# Electron affinity and band gap of films with (001) faces

Below are electron affinity and band gap of 17 films with (001) faces. All values were calculated in the unnamed plane-wave code with PBE.

```
crystal        crystal structure                     film  electron affinity (eV)  band gap (eV)
BaF2(001)                   Pnma                    4.0 Å                    1.39          6.294
CaBr2(001)                rutile                    4.4 Å                    2.60          4.727
SnF2(001)               P4_12_12                   15.0 Å                    2.74          3.058
MgSiO3(001)                 C2/m                    5.6 Å                    3.61          2.784
MoPbO4(001)               I4_1/a                   15.4 Å                    4.43          2.769
SrMgO2(001)                 Pnma                   17.1 Å                    2.83          2.712
TiO2(001)                   Pnma                    9.0 Å                    4.08          2.488
TaInO4(001)                 P2/c                    7.8 Å                    4.09          2.467
BiSeCl(001)                 Pnma                    7.8 Å                    4.26          1.802
ZnSnO3(001)                 C2/m                    7.6 Å                    5.97          1.696
MnMoO4(001)                 P2/c                    5.0 Å                    4.38          1.474
HfSe2(001)                P2_1/c                   13.2 Å                    4.41          1.007
Si(001)                     Ia-3          6.7 Å, H-capped                    3.65          0.739
Sc3Al2N5(001)                  –  11 Å, Al at the surface                    5.02          0.334
FeSiO3(001)                 C2/c                    9.9 Å                    4.67          0.230
PdTe2(001)                  Pa-3                    6.8 Å                    4.67          0.195
RuS2(001)                   Pnnm                   19.8 Å                    4.78          0.166
```

At 5.97 eV, the electron affinity of ZnSnO3(001) is the largest electron affinity in the table. At 1.39 eV, that of BaF2(001) is the smallest electron affinity. Crystals with a larger electron affinity mostly have a smaller band gap. Compared with Si(001), MoPbO4(001) has the larger electron affinity (4.43 eV against 3.65 eV), yet its band gap of 2.769 eV is larger than the 0.739 eV of Si(001). ZnSnO3(001) and FeSiO3(001) also depart from the tendency: the electron affinity of ZnSnO3(001) is larger (5.97 eV against 4.67 eV), but its band gap is larger (1.696 eV against 0.230 eV).